### Crystals that contain tantalum: density, Poisson's ratio, shear modulus and mean nearest-neighbour distance

For 12 crystals that contain tantalum, the table gives the density, Poisson's ratio, shear modulus and mean nearest-neighbour distance as obtained from HSE06 calculations carried out with the unnamed plane-wave code.

```
crystal    structure  density (g/cm³)  Poisson's ratio  shear modulus (GPa)  mean nearest-neighbour distance (Å)
Ta2VC3         P-3m1           12.087             0.22                  236                               2.1583
YTaN2       P6_3/mmc           10.374             0.22                  185                               2.2611
Ta6RhIr         Pm-3           16.952             0.27                  135                               2.6406
TaW2Mo       Heusler           16.554             0.31                  124                               2.7589
Ta2Al3Pt    P6_3/mmc           11.489             0.24                  120                               2.6257
Ta4NiPt         I422           16.394             0.30                  113                               2.6193
Ta3Pd          Pm-3n           15.664             0.30                  100                               2.6578
Ta2Ni         I4/mcm           15.071             0.32                   97                               2.5561
HfTaGe        I4/mmm           13.090             0.30                   79                               2.7569
TiTaW2       Heusler           15.181             0.38                   60                               2.7672
TaPd            R-3m           14.606             0.38                   54                               2.8338
SrTaNiAs2      I-4m2            7.662             0.34                   28                               2.6611
```

As a rule, though not always, a crystal with a higher shear modulus has a lower Poisson's ratio. TaW2Mo and Ta4NiPt go against this trend. TaW2Mo has the higher shear modulus of the two (124 GPa against 113 GPa), yet its Poisson's ratio, 0.31, is higher than that of Ta4NiPt, 0.30. Of the crystals listed, Ta2VC3 has the highest shear modulus, 236 GPa, and SrTaNiAs2 the lowest, 28 GPa.